# Computed mean nearest-neighbour distance, density and effective electron mass of crystals of space group Cm

Below are 7 crystals of space group Cm with their mean nearest-neighbour distance, density and effective electron mass. Each value was calculated in the unnamed plane-wave code with r2SCAN+D3(BJ).

<table>
<tr><th>crystal</th><th>mean nearest-neighbour distance (Å)</th><th>density (g/cm³)</th><th>electron mass (mₑ)</th></tr>
<tr><td>AlGaIn4P6</td><td>2.46</td><td>4.361</td><td>0.13</td></tr>
<tr><td>In3TeSeS</td><td>2.63</td><td>5.168</td><td>0.16</td></tr>
<tr><td>AlGa2Tl3TeSe5</td><td>2.51</td><td>6.291</td><td>0.11</td></tr>
<tr><td>AlGa2In3Sb6</td><td>2.69</td><td>5.450</td><td>0.04</td></tr>
<tr><td>Bi3SbTe2Se4</td><td>2.92</td><td>7.200</td><td>0.18</td></tr>
<tr><td>Ga3In3Te4Se2</td><td>2.61</td><td>5.300</td><td>0.25</td></tr>
<tr><td>BiSbTe3</td><td>3.03</td><td>6.994</td><td>0.12</td></tr>
</table>

Among these crystals, the effective electron mass of Ga3In3Te4Se2 is largest, at 0.25 mₑ. The effective electron mass of AlGa2In3Sb6 is smallest, at 0.04 mₑ. The density does not follow the effective electron mass in any clear way in these data. Mean effective electron mass: 0.09 mₑ for the 3 crystals that contain aluminium, 0.18 mₑ for the others.